The table lists the minimum direct gap and volume per atom of 7 crystals of space group P2_13, calculated with r2SCAN in the unnamed plane-wave code.

```
crystal,minimum direct gap (eV),volume per atom (Å³)
RuGe,0.304,14.3
FeSi,0.345,10.7
OsGe,0.480,14.7
OsSi,0.704,13.5
SnSO,0.727,15.7
ZrSeO,2.984,16.6
ZrSO,3.496,15.6
```

Among these crystals, ZrSeO has the largest volume per atom (16.6 Å³) and FeSi the smallest volume per atom (10.7 Å³). Volume per atom and minimum direct gap are positively correlated in this set: crystals whose volume per atom is larger mostly have a larger minimum direct gap.

RuGe and FeSi run counter to this tendency. With 14.3 Å³, RuGe has a larger volume per atom than FeSi with 10.7 Å³, but a smaller minimum direct gap: 0.304 eV compared with 0.345 eV. Although the volume per atom of SnSO, 15.7 Å³, is almost equal to that of ZrSO, 15.6 Å³, their minimum direct gaps differ clearly, at 0.727 eV and 3.496 eV. The 3 crystals that contain oxygen have a mean volume per atom of 16.0 Å³, compared with 13.3 Å³ for the others.